### Maximum gap near the Fermi level, defect formation energy and outward shift of the neighbours for a set of point defects in crystals that contain nitrogen

The table below lists the calculated maximum gap near the Fermi level, defect formation energy and outward shift of the neighbours of 8 point defects in crystals that contain nitrogen, obtained with PBE in the unnamed code.

```
crystal       crystal structure                                             defect  max. gap near the Fermi level (eV)  defect formation energy (eV)  mean outward shift of neighbours (Å)
YGa2N3                     P3m1         Ga vacancy (site 1 of 2), cell of 23 atoms                                 0.5                          6.42                                  0.29
Ge5SnN8                      Pm  Sn-on-Ge antisite (site 2 of 5), cell of 28 atoms                                 1.3                          1.40                                  0.14
In2PN                     P-4m2                        N vacancy, cell of 31 atoms                                 0.3                          0.45                                  0.07
Ge2SiN4                      Pm         Ge vacancy (site 1 of 4), cell of 41 atoms                                 2.1                          8.76                                  0.02
Al3Ga5N8                   P3m1  Al-on-Ga antisite (site 5 of 5), cell of 48 atoms                                 2.3                         −1.87                                 −0.05
SiGe4SnN8                   R3m  Si-on-Ge antisite (6-fold site), cell of 28 atoms                                 1.3                         −2.08                                 −0.07
ZrSi2Ge2SnN8                 Pm  Si-on-Ge antisite (site 2 of 2), cell of 28 atoms                                 1.9                         −2.22                                 −0.09
Sc3Al2GaN6                   R3                Ga-on-Sc antisite, cell of 24 atoms                                 2.6                          2.34                                 −0.10
```

As a rule, though not without exceptions, a larger outward shift of the neighbours goes with a smaller maximum gap near the Fermi level in this table. Against the tendency, the Ge vacancy in Ge2SiN4 combines a larger outward shift of the neighbours than the Si-on-Ge antisite in SiGe4SnN8 (0.02 Å against −0.07 Å) with a maximum gap near the Fermi level that is larger (2.1 eV against 1.3 eV). At the top of the range stands the Ga-on-Sc antisite in Sc3Al2GaN6, with a maximum gap near the Fermi level of 2.6 eV. At the bottom stands the N vacancy in In2PN, with 0.3 eV.